9 crystals of three elements were calculated with r2SCAN+D3(BJ) in VASP 6.6.1. The table gives their band gap and formation energy. The mean atomic mass is not a calculated result. It follows from the formula.

```
crystal           mean atomic mass (u)  band gap (eV)  formation energy (eV/atom)
Nb3ReSe8 (Cm)                     91.4            0.0                       −0.88
AlGa2P3 (I-4m2)                   43.2            1.9                       −0.59
H8C13S (P2/c)                      8.9            2.6                       −0.02
Zr3SnS8 (Cm)                      54.1            0.4                       −1.51
GaCuO2 (I4mm)                     41.3            0.0                       −0.96
GaN5O14 (I-4)                     18.2            2.0                       −0.42
Ga4Se3S3 (P2/m)                   61.2            0.0                       −0.61
WMo3S12 (P4)                      53.5            1.1                       −0.50
BiSbTe3 (P2_1/m)                 142.7            0.5                       −0.20
```

The formation energy and the band gap tend to increase together across the table. The trend breaks for Nb3ReSe8 and Zr3SnS8. Although the formation energy of Nb3ReSe8 is higher, at −0.88 eV/atom against −1.51 eV/atom, its band gap of 0.0 eV is smaller than the 0.4 eV of Zr3SnS8. The formation energy ranges from −1.51 eV/atom for Zr3SnS8 to −0.02 eV/atom for H8C13S.